We calculated the maximum zone-centre phonon frequency without LO shift and Debye temperature of 10 crystals of space group Cmmm with MACE-MPA-0, using MACE 0.3.16, and the results are listed below. We list the mean atomic mass for reference. It is obtained from the formula alone.

| crystal | max. phonon at Γ, no LO shift (cm⁻¹) | mean atomic mass (u) | elastic Debye temperature (K) |
|---|---|---|---|
| TaCr | 221.08 | 116.5 | 362 |
| TaTeO | 544.41 | 108.2 | 250 |
| MnNi5Pt2 | 251.41 | 92.3 | 392 |
| W3MoSi8 | 399.83 | 72.7 | 647 |
| TiCo2Mo | 238.68 | 65.4 | 388 |
| LaWO4 | 781.31 | 64.5 | 356 |
| TiWSi4 | 397.67 | 57.3 | 628 |
| TaNbO4 | 618.27 | 56.3 | 438 |
| TiNbIr2O8 | 681.93 | 54.4 | 453 |
| VGeO4 | 725.59 | 31.3 | 587 |

Crystals with a higher maximum zone-centre phonon frequency without LO shift tend to have a lower mean atomic mass, though not in every case. Compare TaTeO with TiCo2Mo: TaTeO has a higher maximum zone-centre phonon frequency without LO shift (544.41 cm⁻¹ versus 238.68 cm⁻¹), and still its mean atomic mass of 108.2 u is higher than the 65.4 u of TiCo2Mo. Averaged over the 5 crystals that contain oxygen, the maximum zone-centre phonon frequency without LO shift is 670.30 cm⁻¹, compared with 301.73 cm⁻¹ for the rest.